Worked example on crystals that contain molybdenum: mean nearest-neighbour distance, density and formation energy

We calculated the mean nearest-neighbour distance, density and formation energy for 12 crystals that contain molybdenum with r2SCAN in the unnamed code. The results are given in the table.

| crystal | structure | mean nearest-neighbour distance (Å) | density (g/cm³) | formation energy (eV/atom) |
|---|---|---|---|---|
| CsCuMoS4 | F-43m | 2.4789 | 2.651 | −0.7237 |
| MoP2 | Cmc2_1 | 2.2675 | 5.923 | −0.5602 |
| TiAlMo2C2 | P6_3/mmc | 2.2314 | 6.664 | −0.5619 |
| ZrTi2Mo2N5 | C2/m | 2.0740 | 7.211 | −1.2746 |
| TiW2MoO8 | Cm | 1.9434 | 8.002 | −2.2812 |
| VMo | CsCl type | 2.6474 | 8.538 | −0.1326 |
| Mo6As5P | P-62m | 2.5080 | 8.564 | −0.3445 |
| Ta2Mo8Si3Ge3 | C2 | 2.5331 | 9.938 | −0.2650 |
| NbCo3Ru3Mo | Pm | 2.5612 | 10.758 | −0.0101 |
| RuW2MoC4 | Pmm2 | 2.1730 | 12.447 | −0.0287 |
| Ta2Mo3 | I4/mmm | 2.7452 | 13.127 | −0.1966 |
| W2MoN3 | I4/mmm | 2.1220 | 13.617 | −0.1290 |

Of all entries, NbCo3Ru3Mo had the highest formation energy (−0.0101 eV/atom) and TiW2MoO8 the lowest formation energy (−2.2812 eV/atom). As a rule, though not without exceptions, the crystals with the higher formation energy were also those with the higher density. One exception was MoP2. Its formation energy of −0.5602 eV/atom was higher than the −2.2812 eV/atom of TiW2MoO8, but its density of 5.923 g/cm³ was lower than the 8.002 g/cm³ of TiW2MoO8.